**Calculated change in volume per atom and distance to the site's neighbours of point defects in crystals that contain selenium**

This table covers 10 point defects in crystals that contain selenium. For each of them it gives the change in volume per atom and distance to the site's neighbours. The values come from PBE+D3(BJ) calculations run in SIESTA.

\begin{tabular}{lrrrr}
\hline
crystal & crystal structure & defect & change in volume (\%) & mean distance to neighbours (Å) \\
\hline
Cd4Te3Se & R3m & 6.25\% In & 1.4 & 2.841 \\
GaInCu2Se4 & I-4 & Si-doped, cell of 32 atoms & 0.3 & 2.464 \\
Ga4Te2SeS & P3m1 & 25\% Sn & 0.1 & 2.933 \\
SrLa2Se2S2 & Cc & 12.5\% P & 0.1 & 3.164 \\
Ga2Se3 & Cc & 25\% Si & 1.4 & 2.416 \\
Ga2In2TeSe3 & P3m1 & 16.7\% Cl & -1.3 & 2.844 \\
BiAsTe2Se & R3m & 25\% P & -2.3 & 2.848 \\
Bi3Te2Se & P3m1 & 25\% S & -0.7 & 2.849 \\
Se & P3\_121 & 11.1\% Sb & -0.6 & 2.711 \\
Sn3Se4S2 & P3m1 & 6.25\% Bi & 2.1 & 2.884 \\
\hline
\end{tabular}

The change in volume per atom and the distance to the site's neighbours show no clear relation in this table. The 3 crystals that contain sulfur have a mean distance to the site's neighbours of 2.994 Å. The others have a mean of 2.710 Å.